The table lists the mean nearest-neighbour distance, minimum direct gap and effective hole mass of 6 crystals that contain iodine, calculated with rev-vdW-DF2 in Quantum ESPRESSO.

| crystal | mean nearest-neighbour distance (Å) | minimum direct gap (eV) | hole mass (mₑ) |
|---|---|---|---|
| SrPbSbI (R3m) | 3.20 | 1.354 | 0.5 |
| Ge3SnI8 (P-6m2) | 3.10 | 1.839 | 1.1 |
| IF3 (Cmc2_1) | 2.02 | 1.869 | 1.4 |
| MgPbI4 (R-3m) | 2.98 | 1.879 | 1.0 |
| SnPbI4 (R-3m) | 3.23 | 1.889 | 0.9 |
| CdPb2I6 (P3m1) | 3.17 | 2.009 | 0.9 |

Of the crystals in the table, SnPbI4 has the largest mean nearest-neighbour distance (3.23 Å) and IF3 the smallest mean nearest-neighbour distance (2.02 Å). Crystals with a larger mean nearest-neighbour distance tend to have a smaller effective hole mass, although not without exception.

Although the mean nearest-neighbour distance of Ge3SnI8 (3.10 Å) is larger than that of MgPbI4 (2.98 Å), the effective hole mass of Ge3SnI8 (1.1 mₑ) is larger than that of MgPbI4 (1.0 mₑ). For SrPbSbI and SnPbI4, the mean nearest-neighbour distance differs only slightly (3.20 Å against 3.23 Å), whereas the effective hole mass differs considerably (0.5 mₑ against 0.9 mₑ).